Change in volume per atom and distance to the site's neighbours of point defects in crystals that contain indium

Listed below are 13 point defects in crystals that contain indium together with their change in volume per atom and distance to the site's neighbours, as obtained from calculations with r2SCAN in the unnamed code.

| crystal | crystal structure | defect | change in volume (%) | mean distance to neighbours (Å) |
|---|---|---|---|---|
| In2CdO4 | spinel | 25% Mg | -3.551 | 2.120 |
| InS | Pnnm | Cd-doped, cell of 32 atoms | -2.612 | 2.647 |
| In2Au | antifluorite | Pd-doped, cell of 24 atoms | -1.594 | 2.773 |
| Ga3In2Sb5 | R3m | Mg-doped, cell of 30 atoms | -0.906 | 2.748 |
| InAuPd2Sn | P3m1 | Fe-doped, cell of 30 atoms | -0.489 | 2.792 |
| AlGaInP3 | C2 | Si-doped, cell of 36 atoms | -0.478 | 2.291 |
| InAs | rock salt | S-doped, cell of 32 atoms | -0.378 | 2.830 |
| AlIn5As6 | Cm | Si-doped, cell of 24 atoms | -0.138 | 2.554 |
| In2AsP | P3m1 | 8.33% Si | -0.138 | 2.574 |
| InPt7 | Fm-3m | Hg-doped, cell of 32 atoms | 0.066 | 2.829 |
| InRh | CsCl type | Sn-doped, cell of 32 atoms | 0.125 | 2.737 |
| In4Te3 | R-3m | 16.7% Cl | 2.048 | 3.252 |
| AlIn2N3 | Cm | 8.33% Si | 5.556 | 2.384 |

Knowledge of the distance to the site's neighbours of a crystal in this table gives little indication of its change in volume per atom. The change in volume per atom ranges from -3.551 % for In2CdO4 with 25% Mg to 5.556 % for AlIn2N3 with 8.33% Si.